# A comparison of films that contain zinc by band gap, ionisation energy and electron affinity

My calculations with LAK in VASP 6.6.1 gave the band gap, ionisation energy and electron affinity of the 9 films that contain zinc shown in the table. The atomic positions and cell shapes come from a relaxation that I had done before with r2SCAN.

```
crystal          crystal structure    film  band gap (eV)  ionisation energy (eV)  electron affinity (eV)
ZnO(110)                 rock salt   9.1 Å          0.537                     5.4                   4.823
Zn2BeTeS2(010)                Imm2   7.8 Å          2.056                     5.0                   2.921
ZnHgTeSe(11-20)               P3m1   8.6 Å          1.495                     5.6                   4.154
Mg5ZnO6(010)                  Cmmm  12.7 Å          2.957                     4.6                   1.631
ZnS(110)               zinc blende  15.4 Å          3.243                     6.5                   3.215
ZnTe(110)              zinc blende  17.1 Å          2.208                     5.4                   3.145
Zn2AgBO4(100)                I-42m  11.8 Å          1.138                     6.7                   5.571
Zn2BeS3(11-20)                P3m1   3.7 Å          4.030                     6.7                   2.692
ZnBeHgTe3(010)                  Cm   8.5 Å          1.982                     5.3                   3.338
```

When I compared the band gap with the electron affinity, a larger band gap was most of the time linked to a smaller electron affinity. I noticed at least one case that does not fit. With 3.243 eV, the band gap of ZnS(110) is larger than the 2.056 eV of Zn2BeTeS2(010), but the electron affinity of ZnS(110) is larger, at 3.215 eV against 2.921 eV. Of all the crystals in the table, Zn2BeS3(11-20) has the largest band gap (4.030 eV) and ZnO(110) the smallest (0.537 eV). Averaged over the 3 crystals that contain sulfur, the band gap is 3.110 eV. For the remaining crystals the average is 1.720 eV.